The shear modulus, elastic constant C44 and Debye temperature of crystals of space group Pm-3m

Here we collect the shear modulus, elastic constant C44 and Debye temperature of 12 crystals of space group Pm-3m. Every value was calculated with PET-OMAD-S, using UPET.

```
crystal  shear modulus (GPa)  C44 (GPa)  elastic Debye temperature (K)
Ge                        26       13.1                         254.68
Sc3GaSi                   39       21.6                         398.18
ZrHf3N4                  154      116.0                         518.34
LuRh3B                    73       57.0                         345.96
Sc3GaN4                  152      159.8                         818.51
Sc3InC                    80       77.7                         511.82
Ti4CN3                   182      155.4                         905.92
Sc3PbC                    79       71.1                         435.71
Sr3SnO                    36       39.5                         295.69
LaRh3B                    59       46.8                         326.85
CdNi3C                    75       58.4                         432.98
Ti3PbB                    69       53.6                         398.42
```

The shear modulus ranges from 26 GPa for Ge up to 182 GPa for Ti4CN3. If you sort the crystals by elastic constant C44, the shear modulus generally climbs along with it, if not at every single step. Not all crystals follow this pattern. The elastic constant C44 is higher for Sc3GaN4 (159.8 GPa) than for ZrHf3N4 (116.0 GPa), whereas the shear modulus of Sc3GaN4 (152 GPa) is lower than that of ZrHf3N4 (154 GPa). The 3 crystals that contain nitrogen have a mean shear modulus of 163 GPa. The others average 60 GPa.